The table lists elastic constant C44 and shear modulus for 8 crystals that contain vanadium, all calculated with LDA in VASP.

<table>
<tr><th>crystal</th><th>structure</th><th>C44 (GPa)</th><th>shear modulus (GPa)</th></tr>
<tr><td>V3Al3N8</td><td>P-6</td><td>43.0</td><td>43</td></tr>
<tr><td>VFe</td><td>CsCl type</td><td>72.3</td><td>50</td></tr>
<tr><td>VRu</td><td>CsCl type</td><td>110.0</td><td>90</td></tr>
<tr><td>VO2</td><td>fluorite</td><td>71.7</td><td>121</td></tr>
<tr><td>BaVO3</td><td>cubic perovskite</td><td>143.4</td><td>130</td></tr>
<tr><td>VB</td><td>rock salt</td><td>109.8</td><td>159</td></tr>
<tr><td>Ta2VN3</td><td>P-6</td><td>187.2</td><td>185</td></tr>
<tr><td>Ta2VN3</td><td>R32</td><td>261.8</td><td>254</td></tr>
</table>

The shear modulus ranged from 43 GPa for V3Al3N8 to 254 GPa for Ta2VN3 (R32). On the whole, a higher shear modulus went with a higher elastic constant C44 in this table. Against this tendency, VO2 had a higher shear modulus than VFe (121 GPa and 50 GPa) but a lower elastic constant C44 (71.7 GPa and 72.3 GPa).